For 8 germanium-doped crystals, the following table gives the maximum atomic spin moment and change in volume per atom as calculated with PBEsol in the unnamed plane-wave code.

| crystal | crystal structure | defect | max. spin moment of an atom (μB) | change in volume (%) |
|---|---|---|---|---|
| Y2O3 | C2/m | Ge-doped, cell of 45 atoms | 0.690 | 3.035 |
| CoPdSi | P-62m | Ge-doped, cell of 27 atoms | 0.490 | 0.811 |
| SmMn2Si2 | I4/mmm | Ge-doped, cell of 25 atoms | 5.374 | 0.771 |
| BaNi2As2O8 | R-3 | Ge-doped, cell of 52 atoms | 1.548 | 0.595 |
| LaSc2RuO6 | R3 | Ge-doped, cell of 40 atoms | 0.401 | -0.489 |
| Al4Bi2O9 | Pbam | Ge-doped, cell of 30 atoms | 0.166 | -1.005 |
| Zn2CuAs2O8 | P-1 | Ge-doped, cell of 26 atoms | 0.330 | -1.017 |
| MnCuSb | I-4m2 | Ge-doped, cell of 24 atoms | 3.769 | -1.975 |

Of all the crystals in the table, Ge-doped Y2O3 has the largest change in volume per atom at 3.035 %, while Ge-doped MnCuSb has the smallest change in volume per atom at -1.975 %. For these crystals, the change in volume per atom and the maximum atomic spin moment appear to vary independently of each other.